Calculations with PET-OMat-S in UPET supplied the formation energy, lattice parameter b and lattice parameter a for the 8 crystals of space group I2_12_12_1 that contain phosphorus listed here.

\begin{tabular}{lrrr}
\hline
crystal & formation energy (eV/atom) & b (Å) & a (Å) \\
\hline
AlBPN & -0.4492 & 4.692 & 4.17 \\
AlGaPN & -0.6039 & 5.030 & 4.99 \\
Al3AgAsPTe2 & -0.4181 & 5.833 & 5.84 \\
AlIn3P4 & -0.3265 & 5.843 & 5.84 \\
MgGeAsP & -0.2851 & 5.941 & 5.86 \\
MgSnAsP & -0.3129 & 6.076 & 6.00 \\
MgSnSbP & -0.1901 & 6.341 & 6.13 \\
MgSnBiP & -0.1139 & 6.423 & 6.04 \\
\hline
\end{tabular}

The formation energy ranges from -0.6039 eV/atom for AlGaPN to -0.1139 eV/atom for MgSnBiP. There is a general tendency for the formation energy to be higher where the lattice parameter b is larger. The tendency does not hold everywhere. For AlGaPN, the lattice parameter b is 5.030 Å, above the 4.692 Å of AlBPN, but the formation energy of AlGaPN, -0.6039 eV/atom, is lower than that of AlBPN, -0.4492 eV/atom. The 4 crystals that contain magnesium have a mean formation energy of -0.2255 eV/atom, the others one of -0.4494 eV/atom.